Calculated minimum direct gaps of crystals that contain titanium

Here we look at 7 crystals that contain titanium. Their minimum direct gaps were calculated in SIESTA 5.4.2 with WC, and the table below shows the results. The structures entering these calculations come from an earlier relaxation with r2SCAN. The column with the mean atomic mass is derived from the formula and does not come from the calculations.

| crystal | structure | mean atomic mass (u) | minimum direct gap (eV) |
|---|---|---|---|
| MgTiO3 | P4mm | 24.0 | 3.13 |
| MgTi2O5 | Cmcm | 25.0 | 2.85 |
| CaTiO3 | I4/mcm | 27.2 | 2.29 |
| BaTiO3 | P4mm | 46.6 | 2.20 |
| ZrHf2TiO8 | Cmmm | 52.0 | 2.54 |
| Ba2TiSnO6 | P4/mmm | 53.7 | 2.75 |
| TiSn3S8 | R-3m | 55.0 | 0.52 |

- On the whole, the mean atomic mass falls as the minimum direct gap rises: where the minimum direct gap is larger, the mean atomic mass is usually lower.
- You can see an exception in Ba2TiSnO6 and CaTiO3: Ba2TiSnO6 has the larger minimum direct gap of the two, 2.75 eV compared with 2.29 eV, and still its mean atomic mass (53.7 u) is higher than that of CaTiO3 (27.2 u).
- The minimum direct gap is largest for MgTiO3, at 3.13 eV, and smallest for TiSn3S8, at 0.52 eV.